### Density and effective electron mass for crystals of space group R3m that contain phosphorus

Below are density and effective electron mass for 13 crystals of space group R3m that contain phosphorus. The values were computed with r2SCAN, using VASP 6.6.1. The column of mean atomic mass follows directly from each formula.

```
crystal      density (g/cm³)  mean atomic mass (u)  electron mass (mₑ)
Ga3In2As4P             5.216                    77               0.037
Ga2In3As3P2            5.101                    77               0.042
In7As3P4               5.083                    82               0.041
B2SbP                  4.880                    44               0.307
AlGa6As5P2             4.748                    63               0.096
B5Sb2P3                4.574                    39               0.314
GaBAsP                 4.563                    47               0.310
Al2In3P5               3.902                    55               0.376
AlCdPS                 3.738                    51               0.198
Al2Ga2InP5             3.595                    46               0.369
Al2Ga3P5               3.414                    42               0.363
Al3GaInP5              3.258                    42               0.357
Rb4ZnAsP               3.068                    73               0.275
```

Ga3In2As4P has the highest density in the table (5.216 g/cm³), Rb4ZnAsP the lowest (3.068 g/cm³). Crystals with a higher density mostly have a smaller effective electron mass. One exception: Al2In3P5, with density 3.902 g/cm³, has an effective electron mass of 0.376 mₑ, while Rb4ZnAsP, with density 3.068 g/cm³, has 0.275 mₑ. So Al2In3P5 has the higher density but its effective electron mass is larger. B5Sb2P3 and AlCdPS form another exception: B5Sb2P3 has the higher density (4.574 g/cm³ against 3.738 g/cm³), yet its effective electron mass is larger (0.314 mₑ against 0.198 mₑ). Of the crystals listed, 6 contain aluminium. Their mean density is 3.776 g/cm³, against 4.641 g/cm³ for the others. Synthesizability is not addressed here. Some of the crystals are known only on paper.